### Crystals of space group Cm compared by mean nearest-neighbour distance and density

Using VASP with PBEsol, we calculated the mean nearest-neighbour distance and density of 8 crystals of space group Cm. Here are the numbers. Unlike the other columns, the mean atomic mass is simply worked out from the formula.

| crystal | mean atomic mass (u) | mean nearest-neighbour distance (Å) | density (g/cm³) |
|---|---|---|---|
| Zn2CdHg3Te3S3 | 110 | 2.4842 | 6.65 |
| Zn2CdHgS4 | 72 | 2.3729 | 5.38 |
| Ga5In2Sb5N2 | 87 | 2.4178 | 6.65 |
| Si10GeC | 30 | 2.2115 | 2.74 |
| CuAu2Sn3 | 136 | 2.6803 | 10.65 |
| La4B2N3O2 | 59 | 1.9294 | 6.84 |
| CsSrBr3 | 92 | 3.1213 | 3.69 |
| Al5Ni2Pt2Ir | 83 | 2.4865 | 9.67 |

For the mean nearest-neighbour distance, the range runs from 1.9294 Å for La4B2N3O2 up to 3.1213 Å for CsSrBr3. Crystals with a higher mean atomic mass tend to have a larger mean nearest-neighbour distance as well, though not in every case. One exception is Zn2CdHg3Te3S3 compared with CsSrBr3: Zn2CdHg3Te3S3 has the higher mean atomic mass of the two (110 u against 92 u), yet its mean nearest-neighbour distance is smaller (2.4842 Å against 3.1213 Å).